Below are calculated values for 13 point defects in crystals that contain boron. The table gives the maximum shift of a host atom and outward shift of the neighbours, computed with MACE-MPA-0 in MACE 0.3.16.

| crystal | crystal structure | defect | max. shift of a host atom (Å) | mean outward shift of neighbours (Å) |
|---|---|---|---|---|
| BN | wurtzite | B vacancy, +1.5% biaxial strain in the (0001) plane, cell of 35 atoms | 0.15 | 0.14 |
| RhB | NiAs type | Rh vacancy, cell of 31 atoms | 0.25 | 0.07 |
| B3PN2 | P3m1 | B vacancy (next to 4 N), cell of 23 atoms | 0.20 | 0.16 |
| BP | zinc blende | P vacancy, cell of 53 atoms | 0.27 | 0.27 |
| TiB | Pnma | Ti vacancy, cell of 31 atoms | 0.10 | 0.02 |
| AlGaB2N4 | P3m1 | Al-on-B antisite (4-fold site), cell of 32 atoms | 0.18 | 0.17 |
| Nb6BC3 | Amm2 | C vacancy (next to 1 B), cell of 29 atoms | 0.11 | -0.11 |
| LaLuRh6B4 | P6/mmm | Lu-on-Rh antisite, cell of 36 atoms | 0.33 | 0.21 |
| AlBN2 | R3m | N vacancy (site 1 of 4), cell of 31 atoms | 0.10 | -0.09 |
| AlGa3B2P6 | Pm | P-on-Ga antisite (site 3 of 3), cell of 24 atoms | 0.14 | -0.05 |
| Lu2AlGaB8 | Amm2 | Ga-on-Lu antisite, cell of 24 atoms | 0.26 | 0.01 |
| AlBP2 | Pm | P-on-Al antisite (site 3 of 3), cell of 24 atoms | 0.06 | -0.02 |
| Co3NiB2 | Cmmm | Ni-on-Co antisite (site 3 of 3), cell of 36 atoms | 0.03 | 0.00 |

The outward shift of the neighbours is largest for the P vacancy in BP (0.27 Å) and smallest for the C vacancy in Nb6BC3 (-0.11 Å). In general, a larger outward shift of the neighbours goes with a larger maximum shift of a host atom. The Ni-on-Co antisite in Co3NiB2 and the C vacancy in Nb6BC3 break the tendency. With 0.00 Å, the Ni-on-Co antisite in Co3NiB2 has a larger outward shift of the neighbours than the C vacancy in Nb6BC3, which has -0.11 Å. Yet the maximum shift of a host atom of the Ni-on-Co antisite in Co3NiB2, 0.03 Å, is smaller than that of the C vacancy in Nb6BC3, 0.11 Å.